### Elastic constant C11, formation energy and elastic constant C13 across a set of crystals of space group P-3m1

Below are the elastic constant C11, formation energy and elastic constant C13 of 17 crystals of space group P-3m1. All values were calculated with MACE-MPA-0 using MACE.

| crystal | C11 (GPa) | formation energy (eV/atom) | C13 (GPa) |
|---|---|---|---|
| Zr2VN3 | 393.39 | −1.4499 | 168.0 |
| Zr3HfRu2N6 | 362.29 | −0.7920 | 153.1 |
| ZrNbC2 | 356.24 | −0.2569 | 173.9 |
| TiAl3Ir2 | 247.77 | −0.4907 | 87.5 |
| AlGaHg2O4 | 240.17 | −1.6030 | 40.2 |
| YbLuAl2O6 | 210.08 | −3.1770 | 118.9 |
| CeY2H9 | 209.34 | −0.6249 | 28.3 |
| MgHfCu2O4 | 195.01 | −1.9379 | 106.2 |
| LaScAl2O6 | 192.17 | −3.2550 | 134.7 |
| Y2GaInO6 | 191.15 | −2.4521 | 72.3 |
| ScInCu2O4 | 175.52 | −1.8949 | 86.0 |
| TiAl3Pt2 | 169.41 | −0.5792 | 91.0 |
| Ba3Nb2PbO9 | 168.03 | −2.7089 | 65.0 |
| SrNbAl2O6 | 163.60 | −2.7597 | 129.5 |
| Ti2CN4 | 115.32 | −0.8767 | 136.4 |
| CrAuSe2 | 103.44 | −0.1331 | 80.2 |
| K2BaS2 | 40.70 | −1.4264 | 17.4 |

CrAuSe2 comes out on top for formation energy with −0.1331 eV/atom, while LaScAl2O6 sits at the bottom with −3.2550 eV/atom. We see no clear relation between the elastic constant C11 and the formation energy in this table. With an elastic constant C11 of 195.01 GPa for MgHfCu2O4 and 192.17 GPa for LaScAl2O6, the two are close, yet the formation energy is −1.9379 eV/atom for MgHfCu2O4 and −3.2550 eV/atom for LaScAl2O6. For the 8 crystals that contain oxygen, the formation energy comes to −2.4736 eV/atom on average, against −0.7366 eV/atom for the remaining ones.

As a caveat, this kind of calculation does not show which of these crystals can be made, and some exist only on paper.